### Computed net spin moment per atom, surface energy and ionisation energy for films that contain oxygen

Calculations with HSE06 in the unnamed code gave the net spin moment per atom, surface energy and ionisation energy of 13 films that contain oxygen, which are listed in the table.

| crystal | crystal structure | film | net moment per atom (μB) | surface energy (J/m²) | ionisation energy (eV) |
|---|---|---|---|---|---|
| MoO2(311) | fluorite | 8.9 Å | 0.667 | 2.10 | 5.4 |
| MgVO3(110) | Cmcm | 14.0 Å | 0.200 | 1.28 | 5.8 |
| La2MgMnO6(11-20) | R-3 | 11.0 Å | 0.300 | 1.19 | 7.0 |
| CoAs2O6(11-20) | P-31m | 4.8 Å | 0.333 | 1.13 | 8.6 |
| BaY2NiO5(100) | Immm | 3.7 Å | 0.222 | 1.03 | 5.0 |
| Mg4VO5(001) | I4/m | 6.4 Å | 0.300 | 1.02 | 2.9 |
| NiWO4(010) | P2/c | 11.2 Å | 0.333 | 0.92 | 9.1 |
| CuWO4(001) | P2/c | 10.0 Å | 0.167 | 0.87 | 8.7 |
| Nb2Cu3O8(001) | P-1 | 17.3 Å | 0.231 | 0.84 | 8.6 |
| SrCoGe2O6(001) | C2/c | 7.9 Å | 0.300 | 0.80 | 6.6 |
| NiMoO4(110) | Cmcm | 4.7 Å | 0.333 | 0.61 | 8.5 |
| Mn2As2O7(110) | C2/m | 15.7 Å | 0.909 | 0.41 | 6.8 |
| Ba2CuP2O8(001) | C2/m | 6.6 Å | 0.077 | 0.32 | 6.7 |

In this set, the surface energy did not follow the net spin moment per atom in any clear way. The net spin moment per atom was largest for Mn2As2O7(110), with 0.909 μB, and smallest for Ba2CuP2O8(001), with 0.077 μB.